### Table of mean nearest-neighbour distance and formation energy for crystals of space group R3m

What follows is a table of mean nearest-neighbour distance and formation energy for 14 crystals of space group R3m, computed with VASP at the r2SCAN level.

| crystal | mean nearest-neighbour distance (Å) | formation energy (eV/atom) |
|---|---|---|
| TiTaNb2Ir8 | 2.642 | -0.31 |
| NaAsSe2 | 2.790 | -0.56 |
| InBSbAs | 2.280 | 0.12 |
| ZnCdIN | 2.462 | 0.10 |
| Al4Ga3P7 | 2.365 | -0.65 |
| VGe2Sb | 2.589 | 0.25 |
| AgAuSeS | 2.429 | 0.10 |
| Si5Sn3Pb6 | 2.659 | 0.32 |
| ZrHf2Ti2N5 | 2.197 | -1.95 |
| B4Sb2PN | 1.930 | 0.43 |
| AlGa2InSb4 | 2.680 | -0.22 |
| Nb2Cd3SbP3 | 2.514 | -0.03 |
| B5SbAs2P2 | 2.021 | -0.08 |
| Ga4CdAs4S | 2.437 | -0.52 |

In this table, the mean nearest-neighbour distance and the formation energy show no clear relation to each other. The formation energy is highest for B4Sb2PN, with 0.43 eV/atom, and lowest for ZrHf2Ti2N5, with -1.95 eV/atom.